Calculated defect formation energy, outward shift of the neighbours and maximum shift of a host atom for point defects in crystals that contain barium

For 12 point defects in crystals that contain barium, we calculated the defect formation energy, outward shift of the neighbours and maximum shift of a host atom with PBEsol in GPAW, and the results are gathered in the table below.

| crystal | crystal structure | defect | defect formation energy (eV) | mean outward shift of neighbours (Å) | max. shift of a host atom (Å) |
|---|---|---|---|---|---|
| BaLi3GaTe4 | P-43m | Te-on-Li antisite, cell of 36 atoms | 2.44 | 0.24 | 0.454 |
| BaAl9Fe2 | P6/mmm | Fe vacancy, cell of 23 atoms | 1.53 | 0.00 | 0.095 |
| BaAl4 | I4/mmm | Ba vacancy, cell of 24 atoms | 3.32 | -0.02 | 0.058 |
| Ba3Al2Si2 | Immm | Al-on-Si antisite, cell of 35 atoms | 0.96 | 0.06 | 0.073 |
| BaSrZrGeO6 | F-43m | Sr vacancy, cell of 39 atoms | 8.57 | 0.10 | 0.103 |
| Ba3SrSi8 | R32 | Si vacancy (site 1 of 2), cell of 23 atoms | 1.10 | 0.03 | 0.457 |
| Ba2AuPtAs2 | P-6m2 | Au vacancy, cell of 23 atoms | 1.26 | -0.03 | 0.051 |
| Ba2ZnMoO6 | Fm-3m | Mo vacancy, cell of 39 atoms | 15.60 | 0.26 | 0.263 |
| Ba2ZrSnO6 | Fm-3m | Zr vacancy, cell of 39 atoms | 16.77 | 0.08 | 0.150 |
| KBaNa4 | P-6m2 | Na-on-K antisite, cell of 36 atoms | 0.06 | -0.05 | 0.098 |
| BaNa2S2 | P-3m1 | Na vacancy, cell of 29 atoms | 2.97 | 0.15 | 0.264 |
| BaIr2B2 | I4/mmm | B vacancy, cell of 24 atoms | 2.08 | 0.02 | 0.061 |

Crystals with a larger maximum shift of a host atom mostly have a larger outward shift of the neighbours as well, although this is a tendency rather than a strict rule. Not every pair follows this. Although the Si vacancy in Ba3SrSi8 has a larger maximum shift of a host atom than the Sr vacancy in BaSrZrGeO6 (0.457 Å against 0.103 Å), its outward shift of the neighbours is smaller (0.03 Å against 0.10 Å). The 3 crystals that contain aluminium have a mean maximum shift of a host atom of 0.075 Å, while the others have a mean of 0.211 Å.